Comparing surface energy, mean nearest-neighbour distance and ionisation energy across films that contain tin

The table gives calculated values for 9 films that contain tin. It shows the surface energy, mean nearest-neighbour distance and ionisation energy. We used LDA in CP2K 2026.2 for all of them.

| crystal | crystal structure | film | surface energy (J/m²) | mean nearest-neighbour distance (Å) | ionisation energy (eV) |
|---|---|---|---|---|---|
| Si5SnC6(10-10) | P31m | 4.8 Å | 3.03 | 1.799 | 5.4 |
| SnSiO4(010) | Cmmm | 16.1 Å | 1.54 | 1.828 | 7.6 |
| MgSnN2(11-20) | R3m | 6.8 Å | 1.61 | 1.980 | 5.3 |
| SnO2(001) | Pbcn | 7.9 Å | 1.84 | 1.994 | 7.6 |
| GeSn2C(11-20) | R3m | 7.8 Å | 0.78 | 2.238 | 4.3 |
| TiSnS4(110) | Imma | 7.5 Å | 0.48 | 2.362 | 6.2 |
| SnPb2S3(100) | Immm | 8.3 Å | 0.40 | 2.638 | 4.6 |
| GeSnTeSe(11-20) | R3m | 4.2 Å | 0.34 | 2.646 | 4.9 |
| Sn3Te2Se(010) | C2/m | 13.1 Å | 0.38 | 2.862 | 4.7 |

There is a trend in the table. Crystals with a larger mean nearest-neighbour distance tend to have a lower surface energy. SnO2(001) does not fit the trend when compared with SnSiO4(010). It has the larger mean nearest-neighbour distance of the two (1.994 Å and 1.828 Å). However, its surface energy is higher (1.84 J/m² and 1.54 J/m²). Compare Si5SnC6(10-10) and SnSiO4(010). Their mean nearest-neighbour distance is nearly equal, at 1.799 Å and 1.828 Å. Their surface energy differs clearly, at 3.03 J/m² and 1.54 J/m².